The table below lists the density, mean nearest-neighbour distance and formation energy of 8 crystals of space group P-3m1 that contain rhodium, all calculated with r2SCAN in VASP.

| crystal | density (g/cm³) | mean nearest-neighbour distance (Å) | formation energy (eV/atom) |
|---|---|---|---|
| Rh3Mo2 | 11.3 | 2.68 | 0.1195 |
| Cu2Rh | 10.2 | 2.54 | 0.0340 |
| PdRh5 | 12.3 | 2.68 | 0.0263 |
| NiRh2Ge3 | 9.7 | 2.57 | -0.1711 |
| Ti3NiRh2 | 7.8 | 2.62 | -0.6409 |
| TiNb3Al2Rh6 | 9.2 | 2.56 | -0.6662 |
| AlGaRh2 | 9.4 | 2.57 | -0.9483 |
| Al3NiRh2 | 7.5 | 2.53 | -0.9634 |

- At one end of the range is Rh3Mo2, whose formation energy is highest in the table at 0.1195 eV/atom, and at the other end is Al3NiRh2, whose formation energy is lowest, at -0.9634 eV/atom.
- As a rule, though not without exceptions, the crystals whose formation energy is higher also have a higher density.
- One exception is worth pointing out: Ti3NiRh2 has a higher formation energy than AlGaRh2 (-0.6409 eV/atom against -0.9483 eV/atom), but its density is lower, 7.8 g/cm³ compared with 9.4 g/cm³.
- It helps to split the table in two. Of the crystals, 3 contain aluminium, and their mean formation energy is -0.8593 eV/atom, whereas the other crystals have a mean of -0.1264 eV/atom.